## Computed Poisson's ratio and Grüneisen parameter across crystals that contain scandium

Collected below are 18 crystals that contain scandium and their Poisson's ratio and Grüneisen parameter, each value the result of a PBEsol calculation in VASP.

```json
[
  {"crystal": "ScGaN2", "structure": "Cm", "Poisson's ratio": 0.32, "Grüneisen parameter at 300 K": 1.0},
  {"crystal": "Sc3AlC", "structure": "Pm-3m", "Poisson's ratio": 0.18, "Grüneisen parameter at 300 K": 1.2},
  {"crystal": "Sc3In", "structure": "Cu3Au type", "Poisson's ratio": 0.27, "Grüneisen parameter at 300 K": 1.3},
  {"crystal": "Sc2ZnCd", "structure": "Heusler", "Poisson's ratio": 0.29, "Grüneisen parameter at 300 K": 1.4},
  {"crystal": "Na3Sc2InS6", "structure": "C2/m", "Poisson's ratio": 0.25, "Grüneisen parameter at 300 K": 1.4},
  {"crystal": "ScZrN2", "structure": "P4/mmm", "Poisson's ratio": 0.21, "Grüneisen parameter at 300 K": 1.7},
  {"crystal": "Sc3HfN4", "structure": "Pm-3m", "Poisson's ratio": 0.19, "Grüneisen parameter at 300 K": 1.7},
  {"crystal": "ScZrRu2", "structure": "P4/mmm", "Poisson's ratio": 0.30, "Grüneisen parameter at 300 K": 1.7},
  {"crystal": "ScIr", "structure": "CsCl type", "Poisson's ratio": 0.36, "Grüneisen parameter at 300 K": 1.7},
  {"crystal": "Sc2SbP", "structure": "P4/mmm", "Poisson's ratio": 0.26, "Grüneisen parameter at 300 K": 1.8},
  {"crystal": "Sc3Ag2Ir", "structure": "P-3m1", "Poisson's ratio": 0.35, "Grüneisen parameter at 300 K": 1.9},
  {"crystal": "Sc2AlIn5", "structure": "I4/mmm", "Poisson's ratio": 0.29, "Grüneisen parameter at 300 K": 2.0},
  {"crystal": "LiSc3Pd4", "structure": "Im-3m", "Poisson's ratio": 0.38, "Grüneisen parameter at 300 K": 2.0},
  {"crystal": "ScGaInN3", "structure": "P3m1", "Poisson's ratio": 0.28, "Grüneisen parameter at 300 K": 2.1},
  {"crystal": "ScAlGa2N4", "structure": "Cmmm", "Poisson's ratio": 0.23, "Grüneisen parameter at 300 K": 2.2},
  {"crystal": "ScAu2", "structure": "I4/mmm", "Poisson's ratio": 0.33, "Grüneisen parameter at 300 K": 2.2},
  {"crystal": "ScNi2Sn", "structure": "Heusler", "Poisson's ratio": 0.32, "Grüneisen parameter at 300 K": 2.2},
  {"crystal": "Sc4SN3", "structure": "Pm-3m", "Poisson's ratio": 0.20, "Grüneisen parameter at 300 K": 2.4}
]
```

In this table, Poisson's ratio and Grüneisen parameter show no clear relation to each other. Sc4SN3 tops the list for Grüneisen parameter with 2.4, while ScGaN2 comes last with 1.0.